### Change in volume per atom, density of states near the Fermi level and distance to the site's neighbours for point defects in crystals that contain tungsten: calculated values

For 20 point defects in crystals that contain tungsten, we calculated change in volume per atom, density of states near the Fermi level and distance to the site's neighbours with r2SCAN as implemented in VASP, and the results are collected below.

| crystal | crystal structure | defect | change in volume (%) | DOS within 0.4 eV of the Fermi level (states/eV per atom) | mean distance to neighbours (Å) |
|---|---|---|---|---|---|
| Al12W | Im-3 | In-doped, cell of 26 atoms | 1.83 | 0.31 | 2.90 |
| WMo | CsCl type | 12.5% Pb | 2.61 | 0.51 | 2.84 |
| TiAl6W | C2/m | Hf-doped, cell of 48 atoms | 0.75 | 0.25 | 2.81 |
| TaW | Cmmm | 25% Mo | -0.21 | 0.70 | 2.80 |
| TaWMo2 | P2/m | 25% Ti | -0.08 | 0.55 | 2.77 |
| TiTa2WSi4 | Pmm2 | Mo-doped, cell of 32 atoms | -0.30 | 0.44 | 2.77 |
| WMoSi4 | P2_1/m | 6.25% Bi | 4.35 | 0.15 | 2.76 |
| ReW6 | C2/m | 16.7% V | -2.37 | 0.48 | 2.69 |
| WMoN2 | P-6m2 | 16.7% Sn | 4.69 | 0.47 | 2.69 |
| Ta2W3Si8Ge2 | Fmm2 | 25% Ga | 0.09 | 0.24 | 2.67 |
| NbWSi4 | C2/m | 4.17% Ga | 0.56 | 0.26 | 2.67 |
| HfW2 | cubic Laves | Re-doped, cell of 24 atoms | -0.48 | 0.40 | 2.67 |
| TaWN2 | P-6m2 | P-doped, cell of 36 atoms | 2.77 | 0.37 | 2.35 |
| WB3 | R-3m | 25% V | -1.73 | 0.10 | 2.30 |
| Zr3TiWC5 | R3m | 16.7% Hf | -0.51 | 0.22 | 2.29 |
| Hf3W3C5 | Cm | 16.7% Ta | -1.01 | 0.34 | 2.20 |
| WO2 | rutile | 25% N | 0.97 | 0.43 | 1.98 |
| ReW3O12 | P4/mmm | N-doped, cell of 32 atoms | 0.39 | 0.12 | 1.87 |
| Re2WO9 | P4/mmm | 5.56% N | 0.76 | 0.18 | 1.87 |
| WB2 | P6_3/mmc | 3.12% C | -0.25 | 0.28 | 1.68 |

Knowing the distance to the site's neighbours of a crystal here tells you little about its change in volume per atom. Averaged over the 4 crystals that contain molybdenum, the change in volume per atom is 2.89 %, compared with 0.08 % for the rest. With distances to the site's neighbours of 2.80 Å and 2.76 Å, TaW with 25% Mo and WMoSi4 with 6.25% Bi are almost alike in this respect, yet their changes in volume per atom differ clearly (-0.21 % and 4.35 %).